### Results for crystals that contain gallium: minimum direct gap and mean nearest-neighbour distance

Using Quantum ESPRESSO with PBE, we obtained the minimum direct gap and mean nearest-neighbour distance of 9 crystals that contain gallium, listed in the table below. No calculation was needed for the mean atomic mass, which follows from the formula.

| crystal | structure | mean atomic mass (u) | minimum direct gap (eV) | mean nearest-neighbour distance (Å) |
|---|---|---|---|---|
| Al5Ga3N8 | P-4 | 28.5 | 2.982 | 1.917 |
| YGa2B3N6 | P3m1 | 28.7 | 1.170 | 1.717 |
| GaAlN2 | Pca2_1 | 31.2 | 2.863 | 1.916 |
| GaAlN2 | P4/mmm | 31.2 | 2.040 | 2.088 |
| Ga3AlN4 | R-3m | 36.5 | 1.436 | 2.102 |
| Ga8AsP7 | F-43m | 53.1 | 1.335 | 2.388 |
| ScGaBi2O6 | R3 | 62.9 | 3.210 | 2.071 |
| GaAgSbCl | R3m | 83.7 | 0.375 | 2.547 |
| GaIn2BiSe6 | R3 | 98.2 | 0.947 | 2.688 |

The table shows a tendency for the mean nearest-neighbour distance to rise along with the mean atomic mass. Compare ScGaBi2O6 and Ga3AlN4: the mean atomic mass is 62.9 u for ScGaBi2O6 and 36.5 u for Ga3AlN4, while the mean nearest-neighbour distance is 2.071 Å and 2.102 Å. Against the tendency, the mean nearest-neighbour distance of ScGaBi2O6 is smaller. No crystal in the table exceeds the mean nearest-neighbour distance of GaIn2BiSe6, and none falls below that of YGa2B3N6.